Computed band gaps across crystals that contain hafnium

The following values of band gaps were calculated for 8 crystals that contain hafnium with HSEsol, using VASP. The calculations used structures previously relaxed with PBE. The mean atomic mass is not a calculated result but follows from the formula.

```
crystal    structure  band gap (eV)  mean atomic mass (u)
HfWO4         P4/mmm          0.000                    71
HfO2          rutile          5.407                    70
HfO2          Pca2_1          5.817                    70
BaCaHf2O6       Pmm2          5.033                    63
HfSnO4        I4_1/a          4.450                    60
ZrHfO4        I4_1/a          5.882                    56
HfGeO4            Pc          5.137                    53
SrSc2HfO6     P4/mmm          2.761                    45
```

The band gap and the mean atomic mass show no clear relation in this table. ZrHfO4 shows the largest band gap, 5.882 eV, while HfWO4 shows the smallest band gap, 0.000 eV.